Here are the calculated work function, maximum atomic spin moment and density of states near the Fermi level for 6 films that contain nickel, obtained with r2SCAN in the unnamed code. The structures used here were relaxed beforehand with PBEsol.

```
crystal	crystal structure	film	work function (eV)	max. spin moment of an atom (μB)	DOS within 0.2 eV of the Fermi level (states/eV per atom)
NiPd(110)	P4/mmm	5.6 Å	4.842	1.045	1.158
Fe3Co5Ni5Ru2(010)	–	9 Å, Ru at the surface	4.837	2.940	1.060
Fe2Ni(100)	C2/m	6.1 Å	4.937	3.042	0.773
FeNi(110)	P4/mmm	14.0 Å	4.611	3.157	0.651
Fe3CoNiPd(010)	Cm	5.4 Å	4.635	3.197	0.790
MnCoNiPd(110)	Pmm2	4.2 Å	4.679	3.895	0.664
```

- As a tendency, a higher density of states near the Fermi level goes with a smaller maximum atomic spin moment.
- Fe3CoNiPd(010) and Fe2Ni(100) go against this. The density of states near the Fermi level of Fe3CoNiPd(010) is higher (0.790 states/eV per atom against 0.773 states/eV per atom), but its maximum atomic spin moment is larger (3.197 μB against 3.042 μB).
- The mean maximum atomic spin moment is 3.344 μB for the 3 crystals that contain cobalt and 2.415 μB for the remainder.